Point defects in crystals that contain niobium and their calculated maximum gap near the Fermi level and maximum atomic spin moment

Calculated maximum gap near the Fermi level and maximum atomic spin moment for 9 point defects in crystals that contain niobium are given in the table. The calculations used r2SCAN+D3(BJ) as implemented in the unnamed code. These values refer to structures relaxed beforehand with r2SCAN.

| crystal | crystal structure | defect | max. gap near the Fermi level (eV) | max. spin moment of an atom (μB) |
|---|---|---|---|---|
| Ba2LaNbO6 | C2/m | 25% Sn | 3.54 | 0.11 |
| KNbO3 | P4mm | K vacancy, cell of 29 atoms | 1.94 | 0.11 |
| TaNbAl2O8 | Pnc2 | Al-on-Nb antisite, cell of 48 atoms | 2.84 | 0.58 |
| Cs3NbO8 | I-42m | Cs vacancy (8-fold site), cell of 47 atoms | 3.22 | 0.07 |
| LiNbO3 | R3c | N-doped, cell of 40 atoms | 1.60 | 0.63 |
| LaNbO4 | I4_1/a | 25% Hf | 4.43 | 0.14 |
| Ba3MgTaNbO9 | P3m1 | Ba vacancy (site 3 of 3), cell of 29 atoms | 2.97 | 0.39 |
| Nb2Cu3O8 | P-1 | Mo-doped, cell of 26 atoms | 0.44 | 0.66 |
| Sr2NbAlO6 | Fm-3m | Zn-doped, cell of 40 atoms | 3.16 | 0.18 |

Crystals with a larger maximum gap near the Fermi level tend to have a smaller maximum atomic spin moment, although the trend is not strict. Compare Zn-doped Sr2NbAlO6 with the K vacancy in KNbO3. The maximum gap near the Fermi level is 3.16 eV for Zn-doped Sr2NbAlO6 and 1.94 eV for the K vacancy in KNbO3, so it is larger for Zn-doped Sr2NbAlO6, yet the maximum atomic spin moment of Zn-doped Sr2NbAlO6, 0.18 μB, is larger than the 0.11 μB of the K vacancy in KNbO3. The same departure from the tendency appears for LaNbO4 with 25% Hf and the Cs vacancy in Cs3NbO8. Although LaNbO4 with 25% Hf has the larger maximum gap near the Fermi level of the two (4.43 eV versus 3.22 eV), its maximum atomic spin moment is larger: 0.14 μB against 0.07 μB. Mo-doped Nb2Cu3O8 shows the smallest maximum gap near the Fermi level (0.44 eV), and LaNbO4 with 25% Hf the largest (4.43 eV).